For 9 crystals that contain sodium, electronic permittivity, band gap and volume per atom were computed with VASP at the PBE level and are collected below.

```json
[
  {"crystal": "NaSrLaTi4PbO12", "structure": "P-42m", "electronic relative permittivity": 6.9, "band gap (eV)": 1.71, "volume per atom (Å³)": 12.098},
  {"crystal": "Na3SbSe2S2", "structure": "Fmm2", "electronic relative permittivity": 5.2, "band gap (eV)": 1.37, "volume per atom (Å³)": 25.720},
  {"crystal": "NaTlI2", "structure": "P4/mmm", "electronic relative permittivity": 5.1, "band gap (eV)": 2.19, "volume per atom (Å³)": 36.424},
  {"crystal": "Na2NbSbO6", "structure": "R3", "electronic relative permittivity": 3.8, "band gap (eV)": 2.72, "volume per atom (Å³)": 13.511},
  {"crystal": "NaSbO3", "structure": "R-3", "electronic relative permittivity": 3.3, "band gap (eV)": 2.64, "volume per atom (Å³)": 13.612},
  {"crystal": "Na3LiI4", "structure": "P-43m", "electronic relative permittivity": 2.7, "band gap (eV)": 3.83, "volume per atom (Å³)": 42.478},
  {"crystal": "Na2SeO4", "structure": "Fddd", "electronic relative permittivity": 2.5, "band gap (eV)": 3.33, "volume per atom (Å³)": 14.650},
  {"crystal": "KNaCl2", "structure": "P-3m1", "electronic relative permittivity": 2.4, "band gap (eV)": 4.91, "volume per atom (Å³)": 27.484},
  {"crystal": "NaLi2C3N3O3", "structure": "Cm", "electronic relative permittivity": 2.3, "band gap (eV)": 4.66, "volume per atom (Å³)": 12.599}
]
```

Crystals with a higher electronic permittivity tend to have a smaller band gap. An exception is NaSrLaTi4PbO12, whose electronic permittivity of 6.9 exceeds that of Na3SbSe2S2 (5.2), yet whose band gap (1.71 eV) is larger than that of Na3SbSe2S2 (1.37 eV). Electronic permittivities range from 2.3 for NaLi2C3N3O3 to 6.9 for NaSrLaTi4PbO12.